Density of states near the Fermi level, surface energy and work function of selected films with (110) faces

Using VASP at the r2SCAN level, the density of states near the Fermi level, surface energy and work function were obtained for 9 films with (110) faces. They are listed below.

```
crystal	crystal structure	film	DOS within 0.2 eV of the Fermi level (states/eV per atom)	surface energy (J/m²)	work function (eV)
LaIrP(110)	I4_1md	5.8 Å	0.41	1.14	3.12
ThGa4Co(110)	Cmcm	8.0 Å	0.57	1.41	3.75
InAs(110)	rock salt	8.0 Å	0.34	0.54	4.87
TiRu2Si(110)	Heusler	6.3 Å	0.56	2.68	4.40
Ta4WMo5(110)	P4/mmm	4.5 Å	1.24	3.00	4.56
MgNbPt2(110)	P4/mmm	8.1 Å	0.71	2.09	4.52
Th3LaZn2(110)	Fmm2	9.7 Å	1.11	1.11	3.23
PdAsSe(110)	P2_13	12.9 Å	0.39	0.75	5.17
LaSe(110)	rock salt	12.8 Å	0.53	0.94	2.24
```

The work function does not follow the density of states near the Fermi level in any evident way in these data. Of all the entries, PdAsSe(110) has the largest work function, at 5.17 eV. The smallest is that of LaSe(110), at 2.24 eV. For the 3 crystals that contain lanthanum, the mean work function is 2.86 eV. The remaining crystals give 4.54 eV.